Crystals of space group P6_422 that contain silicon, calculated density and lattice parameter a

Below are the calculated density and lattice parameter a of 8 crystals of space group P6_422 that contain silicon. All values were obtained with PET-OMAD-S in UPET 0.3.1.

\begin{tabular}{lrr}
\hline
crystal & density (g/cm³) & a (Å) \\
\hline
WSi2 & 9.970 & 4.58 \\
TaSi2 & 9.171 & 4.76 \\
HfSi2 & 8.214 & 4.91 \\
MoSi2 & 6.369 & 4.57 \\
NbSi2 & 5.729 & 4.77 \\
CrSi2 & 5.163 & 4.37 \\
VSi2 & 4.763 & 4.52 \\
SiO2 & 2.400 & 5.08 \\
\hline
\end{tabular}

The largest lattice parameter a in the table belongs to SiO2, at 5.08 Å. The smallest lattice parameter a belongs to CrSi2, at 4.37 Å. The density varies without clear dependence on the lattice parameter a in this table. In the series CrSi2 4.37 Å, MoSi2 4.57 Å, WSi2 4.58 Å, one element is replaced by the next one down its group, and the lattice parameter a rises at each step. Although TaSi2 and NbSi2 differ little in lattice parameter a, with 4.76 Å and 4.77 Å, the density is 9.171 g/cm³ for TaSi2 and 5.729 g/cm³ for NbSi2.